# Table of elastic constant C11, elastic constant C12, Young's modulus and maximum zone-centre phonon frequency without LO shift for crystals that contain lithium

The following table gives elastic constant C11, elastic constant C12, Young's modulus and maximum zone-centre phonon frequency without LO shift for 17 crystals that contain lithium, as calculated by UPET 0.3.1 at the PET-MAD-S 1.6+D3(BJ) level.

```
crystal        structure  C11 (GPa)  C12 (GPa)  Young's modulus (GPa)  max. phonon at Γ, no LO shift (cm⁻¹)
LiBiBr4             R-3m         41         20                   22.6                                 227.9
LiSbBr4             R-3m         43         20                   28.9                                 241.4
LiAsBr4             R-3m         49         23                   37.6                                 266.3
LiHgP       half-Heusler         92         43                   84.8                                 266.7
Li3BiTe3             R3c         39         16                   26.7                                 360.5
NaLiSe            P4/nmm         57         20                   49.7                                 376.8
Li5Br2Cl3           R-3m         66         19                   56.0                                 393.9
Li3BiSe3             R3c         54         22                   40.7                                 405.5
Li2GaInS4          I-42m         70         50                   57.5                                 407.8
LiGaTeS              R3m         71         28                   42.4                                 411.7
LiHfAlPd           F-43m        175        100                  164.1                                 412.6
SrLi2HfGe2         P-62m        104         27                  108.3                                 422.5
Li2AgPSe4          I-42m         56         36                   35.8                                 425.5
LiTiAlPd           F-43m        167         95                  165.4                                 435.2
LiBiF4              R-3m        114         68                   52.2                                 465.4
NaLiHfMoO6            R3        182         52                  146.1                                 890.3
LiAsH6               R-3         33         −1                   27.9                                1894.5
```

The largest value of Young's modulus belongs to LiTiAlPd (165.4 GPa), the smallest to LiBiBr4 (22.6 GPa). In most cases, the higher the Young's modulus, the higher the elastic constant C11. One exception: Young's modulus is 84.8 GPa for LiHgP and 52.2 GPa for LiBiF4, while elastic constant C11 is 92 GPa for LiHgP and 114 GPa for LiBiF4, so the elastic constant C11 of LiHgP is lower despite its higher Young's modulus. In the series LiAsBr4 37.6 GPa, LiSbBr4 28.9 GPa, LiBiBr4 22.6 GPa, one element is replaced by the next heavier member of its group, and Young's modulus falls at each step.